# Table of density and volume per atom for crystals that contain phosphorus

Here we collect the density and volume per atom of 9 crystals that contain phosphorus. The values come from calculations with SevenNet-0, run in SevenNet 0.13.0. Unlike the other columns, the mean atomic mass is not computed. It is fixed by the formula.

| crystal | density (g/cm³) | mean atomic mass (u) | volume per atom (Å³) |
|---|---|---|---|
| Ta5P6 (P6_3/mcm) | 9.826 | 99 | 16.75 |
| LaPd2AsP (I4mm) | 7.971 | 92 | 19.07 |
| Ga3As2P (P3m1) | 4.751 | 65 | 22.72 |
| TaVSi2P2 (P4mm) | 6.799 | 58 | 14.25 |
| AgP2 (P2_1/c) | 4.987 | 57 | 18.85 |
| ZrP2 (Pnma) | 5.030 | 51 | 16.86 |
| InPN2 (P3m1) | 4.884 | 43 | 14.77 |
| Al4AsP3 (R3m) | 2.670 | 34 | 21.44 |
| KNa5P2 (P-6m2) | 1.699 | 27 | 26.39 |

- The volume per atom is largest for KNa5P2, at 26.39 Å³. It is smallest for TaVSi2P2, at 14.25 Å³.
- Crystals with a higher density mostly have a smaller volume per atom.
- LaPd2AsP and InPN2 go against this trend. LaPd2AsP has the higher density of the two, 7.971 g/cm³ against 4.884 g/cm³. Yet its volume per atom is larger: 19.07 Å³ against 14.77 Å³.
- LaPd2AsP is denser than InPN2, although its volume per atom is larger. The reason is that its atoms are heavier on average: 92 u against 43 u.
- Ta5P6 and TaVSi2P2 also break the trend. Ta5P6 has the higher density, 9.826 g/cm³ compared with 6.799 g/cm³. But its volume per atom, 16.75 Å³, is larger than the 14.25 Å³ of TaVSi2P2.
- The atoms of Ta5P6 take up more room than those of TaVSi2P2. They are also heavier on average, 99 u against 58 u. This is why Ta5P6 is still the denser crystal.